**Calculated Grüneisen parameter, density of states near the Fermi level, transverse speed of sound and entropy at 298 K for crystals of three elements**

Below are Grüneisen parameter, density of states near the Fermi level, transverse speed of sound and entropy at 298 K of 6 crystals of three elements. All values were calculated in VASP 6.6.1 with PBEsol.

```
crystal,structure,Grüneisen parameter at 300 K,DOS within 0.2 eV of the Fermi level (states/eV per atom),transverse speed of sound (km/s),entropy at 298 K (J/(K·mol of atoms))
TaWN,P4/nmm,1.821,0.248,3.330,24.5
Hf2TiN3,I4/mmm,1.700,0.333,3.886,20.2
Hf3TiN4,Pm-3m,1.813,0.372,3.845,20.6
HfTiN2,P4/mmm,1.829,0.392,4.241,19.0
TiAlN2,I-42d,0.829,0.583,4.510,15.0
TiGaNi2,Heusler,2.074,0.830,2.715,32.3
```

Ordered by rising entropy at 298 K, the crystals are ordered by falling transverse speed of sound, with no exception. The transverse speed of sound is highest for TiAlN2 (4.510 km/s) and lowest for TiGaNi2 (2.715 km/s).